For this screening we calculated the Poisson's ratio, volume per atom and density of 20 crystals of three elements using LDA as implemented in CP2K 2026.2, and the results are collected in the table.

```
crystal	Poisson's ratio	volume per atom (Å³)	density (g/cm³)
GeSn2Se4 (C2/m)	0.34	24.75	6.0
AgGaS2 (I-42d)	0.37	20.47	4.9
AlGa4Sb5 (Imm2)	0.25	27.91	5.4
CuPbO2 (P4mm)	0.29	14.28	8.8
ZrTiS6 (Pm)	0.27	18.42	3.7
GeSn2Te4 (C2/m)	0.32	29.87	6.5
RbAsO3 (cubic perovskite)	0.15	11.50	6.0
MgSiN2 (P3m1)	0.27	10.69	3.1
In3BN4 (P-43m)	0.30	12.22	7.0
Na3SbS4 (I-43m)	0.33	21.39	3.1
CaH2O2 (P-3m1)	0.28	9.96	2.5
Si5Sn2Pb (P-42m)	0.24	24.50	5.0
GaBP2 (P-4m2)	0.21	15.20	3.9
Hg2TeSe (R3m)	0.37	31.00	8.1
ZrSnO4 (P2_1/c)	0.31	11.07	6.9
Pb2SeS (P4/mmm)	0.26	25.82	8.4
GaInSe2 (P4/mmm)	0.33	21.95	6.5
Ge2TeSe (Pm)	0.23	23.98	6.1
ZnSnSe2 (R3m)	0.27	25.61	5.5
Ca3MgO4 (P4/mmm)	0.21	12.41	3.5
```

A nearly equal density, 6.0 g/cm³ for GeSn2Se4 and 6.1 g/cm³ for Ge2TeSe, does not mean a similar Poisson's ratio: here it is 0.34 against 0.23. There is no clear link between the density and the Poisson's ratio in these results.

Measured volumes are usually slightly larger than those from LDA, so measured densities tend to be slightly lower.